For this numerical experiment the minimum direct gaps of 14 crystals of space group Cm that contain selenium were calculated with HSE06@PBE, using GPAW 26.7.0, and the results are collected in the following table. The crystal structures were taken from an earlier relaxation with PBE+D3(BJ). The mean atomic mass in the table is not a result of the calculations but follows directly from the chemical formula.

```
crystal,minimum direct gap (eV),mean atomic mass (u)
Bi3SbTe5Se,0.4,146.57
Bi5SbTe5Se4,0.4,141.37
W4TeSe7,1.6,117.98
HfPt2Se5S,1.2,110.62
In3TeSeS,0.8,97.18
Mo5Te3Se7,1.7,94.36
Pt2SnSe3S3,1.2,93.55
GaIn5Se6,0.9,93.14
Ga2In2TeSe3,0.9,91.70
W3MoSe4S4,1.8,90.97
Hf4PtSe2S8,1.7,88.23
W4SeS7,2.0,86.56
W3MoSe2S6,2.0,83.15
WMo2Se3S3,1.9,78.76
```

As a rule, though not without exceptions, the crystals with a higher mean atomic mass are those with a smaller minimum direct gap. An exception to the trend appears when W4TeSe7 is compared with GaIn5Se6. The mean atomic mass of W4TeSe7, 117.98 u, is higher than that of GaIn5Se6, 93.14 u, and still its minimum direct gap is larger, 1.6 eV against 0.9 eV. A second departure from this tendency appears for Mo5Te3Se7 and Ga2In2TeSe3: although Mo5Te3Se7 has the higher mean atomic mass (94.36 u against 91.70 u), its minimum direct gap of 1.7 eV is larger than the 0.9 eV found for Ga2In2TeSe3. The calculations leave open whether each crystal can be made in practice, and some of them exist only on paper.